**Table of densities of states near the Fermi level for crystals that contain silicon**

LDA calculations in CP2K supplied the densities of states near the Fermi level of the 10 crystals that contain silicon in the following table. The structures used here come from an earlier relaxation carried out with PBE. Mean atomic masses were obtained from the formulae rather than computed.

```
crystal     structure  mean atomic mass (u)  DOS within 0.2 eV of the Fermi level (states/eV per atom)
SiC         rock salt                  20.0                                                       0.17
TiVSi4           F222                  35.2                                                       0.34
NiSi            P2_13                  43.4                                                       0.35
FeCu3Si4           R3                  44.9                                                       0.45
V3Co2NiSi3       P3m1                  46.0                                                       0.57
ZrNiSi2        Pmn2_1                  51.5                                                       0.30
Ca2AgSi          Amm2                  54.0                                                       0.61
Ni2SiGe        Pmc2_1                  54.5                                                       0.31
LaSi2        I4_1/amd                  65.0                                                       0.47
CaAl2SiPb        P3m1                  65.9                                                       0.25
```

The density of states near the Fermi level and the mean atomic mass show no evident connection here. The highest density of states near the Fermi level belongs to Ca2AgSi (0.61 states/eV per atom) and the lowest to SiC (0.17 states/eV per atom).